Calculations with PBEsol in GPAW 26.7.0 provided the mean nearest-neighbour distance and electron affinity of 14 films that contain aluminium, which are listed in the table below.

```
crystal            crystal structure                     film  mean nearest-neighbour distance (Å)  electron affinity (eV)
AlCoO3(11-20)                    R-3                    7.2 Å                                1.837                   5.777
AlB3As2P2(010)                    Cm                    8.5 Å                                2.032                   4.808
AlIn2P2N(11-20)                 P3m1                    3.8 Å                                2.184                   3.799
AlGaS3(010)                       Cm                    7.2 Å                                2.267                   4.154
AlInP2(11-20)                    R3m                    6.0 Å                                2.389                   4.939
Al4As3P(010)                      Cm                    6.0 Å                                2.398                   4.542
AlAs(11-20)                 wurtzite                   10.0 Å                                2.437                   3.980
GaAlAs2(11-20)                  P3m1                   16.0 Å                                2.445                   4.071
AlGa4As5(11-20)                  R3m                    8.1 Å                                2.448                   4.125
AlGa2In2As5(010)                  Cm                    4.1 Å                                2.452                   3.744
AlInSbP(11-20)                  P3m1                    8.5 Å                                2.463                   3.847
Al5Sb3As2(11-20)                   –  11 Å, As at the surface                                2.531                   4.031
AlGa2Sb2As(11-20)               P3m1                    6.4 Å                                2.554                   4.827
AlIn2Sb2As(11-20)               P3m1                    6.6 Å                                2.634                   4.669
```

No clear trend connects the electron affinity with the mean nearest-neighbour distance among these crystals.